Listed: 16 crystals that contain tin, with their density of states near the Fermi level, volume per atom and density from PBE+D3(BJ) calculations in GPAW 26.7.0.

| crystal | structure | DOS within 0.2 eV of the Fermi level (states/eV per atom) | volume per atom (Å³) | density (g/cm³) |
|---|---|---|---|---|
| Al2SnPbO6 | P-3m1 | 0.11 | 12.2 | 6.462 |
| SnC3 | Pmm2 | 0.14 | 12.7 | 5.070 |
| VSnS4 | C2/m | 0.44 | 19.5 | 4.223 |
| NbSn2S6 | P-3m1 | 0.27 | 21.0 | 4.591 |
| PtSnSe2S2 | P-3m1 | 0.11 | 21.2 | 6.985 |
| AlSn | C2/m | 0.51 | 22.2 | 5.442 |
| WSnSe4 | P-6m2 | 0.29 | 22.2 | 7.693 |
| InAuSn | I4mm | 0.48 | 22.4 | 10.623 |
| TiSn2Se6 | R-3 | 0.43 | 23.9 | 5.865 |
| ZrSnSe4 | P2/m | 0.23 | 25.1 | 5.809 |
| Pt2SnTe6 | P-3m1 | 0.45 | 25.8 | 9.106 |
| TiSn2Te3Se3 | P3m1 | 0.42 | 26.1 | 6.396 |
| SnTeSe | P-3m1 | 0.45 | 28.1 | 6.410 |
| Sn2Te3Se | P3m1 | 0.53 | 29.2 | 6.621 |
| SnTe2 | P6_3mc | 0.52 | 30.2 | 6.845 |
| ZrSnTe4 | P2/m | 0.46 | 30.2 | 6.590 |

The volume per atom of WSnSe4, 22.2 Å³, is close to that of InAuSn, 22.4 Å³. Their densities of states near the Fermi level, 0.29 states/eV per atom and 0.48 states/eV per atom, are not. The density of states near the Fermi level tends to be higher where the volume per atom is larger. TiSn2Te3Se3 and AlSn go against this. TiSn2Te3Se3 has the larger volume per atom (26.1 Å³ against 22.2 Å³), yet its density of states near the Fermi level is lower: 0.42 states/eV per atom against 0.51 states/eV per atom. The 6 crystals that contain tellurium have a mean density of states near the Fermi level of 0.47 states/eV per atom, the others one of 0.30 states/eV per atom.